**Formation energy, density and mean nearest-neighbour distance for a set of crystals of space group C2**

For 17 crystals of space group C2, the table gives the formation energy, density and mean nearest-neighbour distance. These are calculated values, obtained with PET-MAD-S 1.6 in UPET. The mean atomic mass is not a calculated result. It follows directly from the chemical formula.

| crystal | mean atomic mass (u) | formation energy (eV/atom) | density (g/cm³) | mean nearest-neighbour distance (Å) |
|---|---|---|---|---|
| Al2AsP | 40.0 | −0.67 | 3.059 | 2.401 |
| Mg10TlCd | 46.7 | −0.03 | 3.457 | 3.129 |
| Si4Se7S | 58.1 | −0.54 | 3.756 | 2.255 |
| Al3GaIn2As6 | 69.2 | −0.49 | 4.663 | 2.493 |
| Ga2AsP | 61.3 | −0.47 | 4.740 | 2.391 |
| AlIn4As3P2 | 77.3 | −0.43 | 4.919 | 2.497 |
| In2AsP | 83.9 | −0.37 | 5.151 | 2.582 |
| AlGa2In4As7 | 82.2 | −0.42 | 5.269 | 2.520 |
| CdCu2SnSe2S2 | 72.5 | −0.50 | 5.274 | 2.382 |
| Cd2Ge2Sb3P | 95.8 | −0.03 | 5.493 | 2.528 |
| HfTiZn2Cu4Se8 | 77.7 | −0.73 | 5.753 | 2.426 |
| Ti2SiGe3 | 57.0 | −0.42 | 6.161 | 2.588 |
| Cu3AgHg2Sn2Te8 | 122.4 | −0.19 | 6.495 | 2.654 |
| In4N3F3 | 55.8 | −1.09 | 6.619 | 2.158 |
| Ti6WMoC2N2 | 51.6 | −0.97 | 6.797 | 2.047 |
| GaIn2Sb2As | 103.0 | −0.02 | 6.831 | 2.789 |
| TaNb3Ge2Se2 | 95.4 | −0.55 | 9.009 | 2.618 |

- Of all entries, GaIn2Sb2As has the highest formation energy (−0.02 eV/atom) and In4N3F3 has the lowest formation energy (−1.09 eV/atom).
- As a rough rule in this set, the larger the mean nearest-neighbour distance, the higher the formation energy, with some pairs breaking the pattern.
- A case that breaks the pattern is TaNb3Ge2Se2. Its mean nearest-neighbour distance of 2.618 Å is larger than the 2.497 Å of AlIn4As3P2, and yet its formation energy, at −0.55 eV/atom, is lower than the −0.43 eV/atom of AlIn4As3P2.
- The series Al2AsP −0.67 eV/atom, Ga2AsP −0.47 eV/atom, In2AsP −0.37 eV/atom replaces one element by the next one down its group each time. The formation energy increases at each step.
- The mean nearest-neighbour distance barely separates Al3GaIn2As6 from Cd2Ge2Sb3P, 2.493 Å against 2.528 Å, while the formation energy does: −0.49 eV/atom for Al3GaIn2As6 and −0.03 eV/atom for Cd2Ge2Sb3P.
- For the 3 entries that contain cadmium, the formation energy averages −0.19 eV/atom. For all other entries the average is −0.53 eV/atom.